### Table of minimum direct gap and volume per atom for crystals that contain oxygen

For 15 crystals that contain oxygen, the minimum direct gap and volume per atom were calculated with BLYP, using VASP 6.6.1, and are given below.

| crystal | structure | minimum direct gap (eV) | volume per atom (Å³) |
|---|---|---|---|
| Ca4Bi2O | I4/mmm | 1.206 | 27.898 |
| AlGaO3 | Cc | 2.963 | 13.603 |
| BaZrO3 | cubic perovskite | 3.398 | 15.682 |
| Zr2HfO6 | I4/mmm | 3.517 | 11.412 |
| LaLuO3 | Pnma | 4.056 | 15.430 |
| MgO | R-3m | 4.074 | 9.803 |
| ZrHfO4 | Pmmn | 4.169 | 11.819 |
| MgO | rock salt | 4.632 | 9.719 |
| SiO2 | rutile | 4.814 | 8.238 |
| ZrSiO4 | F-43m | 4.876 | 24.183 |
| HfSi2O6 | C222 | 5.108 | 17.527 |
| ScAl3O6 | R3 | 5.127 | 9.687 |
| ZrSi2O6 | C222 | 5.186 | 17.758 |
| SiO2 | P6_222 | 5.686 | 14.207 |
| SiO2 | P3_221 | 5.889 | 13.912 |

The minimum direct gap ranged from 1.206 eV for Ca4Bi2O to 5.889 eV for SiO2 (P3_221). No clear relation between the minimum direct gap and the volume per atom was seen in this table.